# Elemental crystals: calculated volume per atom and density

Listed here are 13 elemental crystals together with their volume per atom and density, as calculated in VASP at the PBEsol+D3(BJ) level.

| crystal | volume per atom (Å³) | density (g/cm³) |
|---|---|---|
| Zn (fcc) | 13.48 | 8.05 |
| Lu (diamond) | 43.43 | 6.69 |
| Se (P3_121) | 22.41 | 5.85 |
| Ti (bcc) | 15.59 | 5.10 |
| Br (Immm) | 27.71 | 4.79 |
| Se (diamond) | 29.56 | 4.44 |
| S (fcc) | 14.33 | 3.71 |
| Si (I4_1/amd) | 14.51 | 3.21 |
| Al (I4mm) | 15.55 | 2.88 |
| Al (P6_3/mmc) | 15.62 | 2.87 |
| B (Pm-3m) | 6.52 | 2.75 |
| Si (diamond) | 19.66 | 2.37 |
| Ca (fcc) | 38.29 | 1.74 |

The highest density here belongs to Zn (8.05 g/cm³), and the lowest to Ca (1.74 g/cm³). In this table there is no clear relation between the density and the volume per atom. To obtain the density, divide the mean atomic mass by the volume per atom. If these are in u and Å³, multiply by 1.6605 to express it in g/cm³.